**Calculated change in volume per atom, density of states near the Fermi level and distance to the site's neighbours for point defects in crystals that contain hafnium**

Scope: 20 point defects in crystals that contain hafnium. Quantities: change in volume per atom, density of states near the Fermi level and distance to the site's neighbours. All were calculated with r2SCAN in the unnamed code.

```
crystal,crystal structure,defect,change in volume (%),DOS within 0.4 eV of the Fermi level (states/eV per atom),mean distance to neighbours (Å)
Zr2Hf2CN3,R3m,"O-doped, cell of 32 atoms",0.1,0.3,2.3774
HfW2,cubic Laves,"Re-doped, cell of 24 atoms",-0.5,0.4,2.6662
Hf3Si2,P4/mbm,"Sb-doped, cell of 30 atoms",1.8,0.6,2.8384
Hf3Ti2N5,R-3m,8.33% Zr,0.2,0.3,2.2700
Hf2Ti5N7,C2/m,7.14% C,0.4,0.4,2.1343
HfSi2,Cmcm,2.78% Ga,0.3,0.2,2.7241
ZrHf5CN5,Cm,"P-doped, cell of 48 atoms",1.8,0.3,2.4359
HfTiSi2,Pmn2_1,12.5% Zr,0.3,0.3,2.7503
Hf5N4,R-3m,"O-doped, cell of 36 atoms",0.1,0.4,2.3478
Hf2Ti3CN4,R-3m,8.33% B,1.2,0.3,2.2238
HfNi2Si2,I4/mmm,"Ta-doped, cell of 45 atoms",-0.6,0.5,2.9402
HfTaN2,Amm2,8.33% Zr,0.1,0.3,2.2621
Zr3HfN4,Imm2,6.25% Cl,3.0,0.3,2.4794
Zr2HfTi2N5,C2/m,25% Ta,-1.3,0.4,2.2098
ZrHfH4,Imma,"Ta-doped, cell of 24 atoms",-2.3,0.2,1.9749
Zr5HfN6,P-1,"Pb-doped, cell of 24 atoms",3.6,0.3,2.4831
Hf2Ge,I4/mcm,"Sb-doped, cell of 24 atoms",1.8,0.4,2.8653
HfC,rock salt,"Si-doped, cell of 54 atoms",1.7,0.1,2.4743
HfSn2,P6_222,11.1% Ti,-0.8,0.4,3.0711
ZrHfTi2Si4,P-1,"Ge-doped, cell of 32 atoms",0.4,0.3,2.6823
```

Pb-doped Zr5HfN6 has the largest change in volume per atom in the table, at 3.6 %. Ta-doped ZrHfH4 has the smallest, at -2.3 %. No clear link between the distance to the site's neighbours and the change in volume per atom appears in these results. Hf2Ti3CN4 with 8.33% B and Zr2HfTi2N5 with 25% Ta have nearly the same distance to the site's neighbours (2.2238 Å and 2.2098 Å). Their change in volume per atom differs clearly: 1.2 % against -1.3 %.